We report the gap between filled and empty levels and maximum atomic spin moment of 16 point defects in crystals that contain fluorine. Each value was calculated with PBE, as implemented in the unnamed code.

```
crystal	crystal structure	defect	gap between filled and empty levels (eV)	max. spin moment of an atom (μB)
Li2TiF6	P4_2/mnm	F vacancy (site 2 of 2), cell of 35 atoms	0.0	0.3
CaClF	P4/nmm	Cl interstitial, cell of 49 atoms	0.0	0.3
Cs4PtIrF12	P-3m1	H interstitial, cell of 37 atoms	0.0	0.4
ZrNiF6	Fm-3m	In-doped, cell of 32 atoms	0.0	1.5
ZrZnF6	Fm-3m	16.7% O	0.0	0.7
ZnCdCu2F8	Cccm	Cu vacancy (site 2 of 2), cell of 23 atoms	0.0	0.4
GaF3	R-3c	Ga vacancy, cell of 31 atoms	0.1	0.5
La2SbClF2	P4mm	F vacancy, cell of 23 atoms	0.1	0.1
BaIF	P4/nmm	Te-doped, cell of 24 atoms	0.2	0.6
CsTlSnF6	P3m1	F interstitial, cell of 28 atoms	0.4	0.2
BeF2	P3_121	Be vacancy, cell of 26 atoms	0.4	0.4
MgF2	rutile	F vacancy, cell of 23 atoms	0.5	0.0
Pb2BrClF2	P4mm	S-doped, cell of 24 atoms	0.5	0.7
Y2P3H6F3	P321	F vacancy, cell of 41 atoms	0.7	0.1
LiF	rock salt	F interstitial, cell of 33 atoms	1.3	0.4
CaMnF4	I4/mcm	Ba-doped, cell of 24 atoms	2.2	4.1
```

The largest maximum atomic spin moment in the set belongs to Ba-doped CaMnF4, at 4.1 μB, while the F vacancy in MgF2 has the smallest maximum atomic spin moment, at 0.0 μB. In this table, the gap between filled and empty levels and the maximum atomic spin moment vary largely independently of each other.